**Calculated formation energy, density and band gap for crystals of space group P4mm that contain sulfur**

Table of formation energy, density and band gap, calculated with WC in SIESTA 5.4.2, covering 6 crystals of space group P4mm that contain sulfur.

| crystal | formation energy (eV/atom) | density (g/cm³) | band gap (eV) |
|---|---|---|---|
| Li2Mg2CS | -0.31 | 1.830 | 1.04 |
| WMoS6 | -0.13 | 3.407 | 0.00 |
| Na2Mg2CS | -0.26 | 2.091 | 0.58 |
| BaTiS3 | -1.92 | 4.297 | 0.00 |
| Mg2Ag2CS | 0.12 | 4.843 | 0.34 |
| Cu3S2 | -0.18 | 5.757 | 0.00 |

On the whole, crystals with a larger band gap have a lower density, though not without exception. The trend fails for Mg2Ag2CS and WMoS6. Although the band gap of Mg2Ag2CS is larger (0.34 eV, against 0.00 eV), its density is higher, at 4.843 g/cm³ against 3.407 g/cm³. Taking only the 3 crystals that contain carbon gives a mean band gap of 0.65 eV. All other entries give 0.00 eV.